**Density, mean nearest-neighbour distance, maximum zone-centre phonon frequency without LO shift and band gap of crystals that contain antimony**

The density, mean nearest-neighbour distance, maximum zone-centre phonon frequency without LO shift and band gap below are computed values. We got them with PBEsol+D3 in SIESTA, for 14 crystals that contain antimony.

<table>
<tr><th>crystal</th><th>structure</th><th>density (g/cm³)</th><th>mean nearest-neighbour distance (Å)</th><th>max. phonon at Γ, no LO shift (cm⁻¹)</th><th>band gap (eV)</th></tr>
<tr><td>BSbO4</td><td>P6_422</td><td>3.7</td><td>1.5474</td><td>1041.98</td><td>1.9</td></tr>
<tr><td>CuSbN2</td><td>I-42d</td><td>6.7</td><td>2.0380</td><td>567.98</td><td>0.0</td></tr>
<tr><td>Sr2Sb2S3O2</td><td>C2/m</td><td>4.8</td><td>2.3367</td><td>611.52</td><td>0.9</td></tr>
<tr><td>Al2SbP</td><td>P3m1</td><td>3.5</td><td>2.4523</td><td>422.91</td><td>0.3</td></tr>
<tr><td>Al2BiSb</td><td>R3m</td><td>5.2</td><td>2.6893</td><td>322.61</td><td>0.5</td></tr>
<tr><td>GaInSb2</td><td>P3m1</td><td>5.6</td><td>2.6975</td><td>213.34</td><td>0.0</td></tr>
<tr><td>In2SbAs</td><td>P-4m2</td><td>5.7</td><td>2.6997</td><td>203.59</td><td>0.0</td></tr>
<tr><td>InAlSb2</td><td>R3m</td><td>5.0</td><td>2.7024</td><td>317.80</td><td>0.5</td></tr>
<tr><td>GaIn2Sb3</td><td>Imm2</td><td>5.7</td><td>2.7074</td><td>211.59</td><td>0.0</td></tr>
<tr><td>GaIn2Sb3</td><td>I-4m2</td><td>5.7</td><td>2.7441</td><td>208.33</td><td>0.0</td></tr>
<tr><td>InSbTeSe2</td><td>R3m</td><td>6.5</td><td>2.8233</td><td>191.72</td><td>0.2</td></tr>
<tr><td>In2BiSb</td><td>R3m</td><td>6.5</td><td>2.8415</td><td>176.91</td><td>0.0</td></tr>
<tr><td>BiSbSe3</td><td>R3m</td><td>7.0</td><td>2.8726</td><td>200.10</td><td>0.0</td></tr>
<tr><td>BiSbTeSe2</td><td>R3m</td><td>7.3</td><td>2.9128</td><td>186.55</td><td>0.3</td></tr>
</table>

- Now compare the maximum zone-centre phonon frequency without LO shift with the mean nearest-neighbour distance. A higher maximum zone-centre phonon frequency without LO shift mostly comes with a smaller mean nearest-neighbour distance.
- Here's an exception. The maximum zone-centre phonon frequency without LO shift of GaIn2Sb3 (Imm2), 211.59 cm⁻¹, is higher than the 203.59 cm⁻¹ of In2SbAs. Even so, the mean nearest-neighbour distance of GaIn2Sb3 (Imm2) is larger: 2.7074 Å, where In2SbAs has 2.6997 Å.
- The maximum zone-centre phonon frequency without LO shift runs from 176.91 cm⁻¹ for In2BiSb up to 1041.98 cm⁻¹ for BSbO4.
- Now group them. Crystals that contain indium: 7 of them, mean maximum zone-centre phonon frequency without LO shift 217.61 cm⁻¹. All the others: mean maximum zone-centre phonon frequency without LO shift 479.09 cm⁻¹.